The table holds the band gap and mean nearest-neighbour distance of 10 films that contain cadmium. All values are my own calculations with PBEsol, run in VASP.

| crystal | crystal structure | film | band gap (eV) | mean nearest-neighbour distance (Å) |
|---|---|---|---|---|
| Mg2ZnCdS4(11-20) | R-3m | 9.2 Å | 0.8 | 2.44 |
| Cd4HgSe4S(11-20) | R3m | 8.6 Å | 1.2 | 2.56 |
| Li5Cd2Pd7(11-20) | – | 10 Å, Cd at the surface | 0.0 | 2.59 |
| CdS(001) | rock salt | 5.4 Å | 0.9 | 2.61 |
| Na2CdSnSe4(010) | C2/m | 9.9 Å | 0.5 | 2.68 |
| Li10Mg2Cd5Ag3(100) | – | 11 Å, Mg at the surface | 0.0 | 2.72 |
| Hf4CdPt(100) | C2/m | 5.6 Å | 0.0 | 2.83 |
| YCdPt(110) | – | 8 Å, Cd at the surface | 0.0 | 2.85 |
| InCd2Au(100) | – | 7 Å, Cd at the surface | 0.0 | 2.93 |
| Cd3Sb2(111) | – | 13 Å, Sb at the surface | 0.0 | 3.08 |

The mean nearest-neighbour distance ranges from 2.44 Å for Mg2ZnCdS4(11-20) to 3.08 Å for Cd3Sb2(111). I see the band gap and the mean nearest-neighbour distance moving in opposite directions in most cases: a crystal with a larger band gap usually has a smaller mean nearest-neighbour distance. Na2CdSnSe4(010) does not fit this: its band gap is larger than that of Li5Cd2Pd7(11-20) (0.5 eV against 0.0 eV), yet its mean nearest-neighbour distance is larger (2.68 Å against 2.59 Å).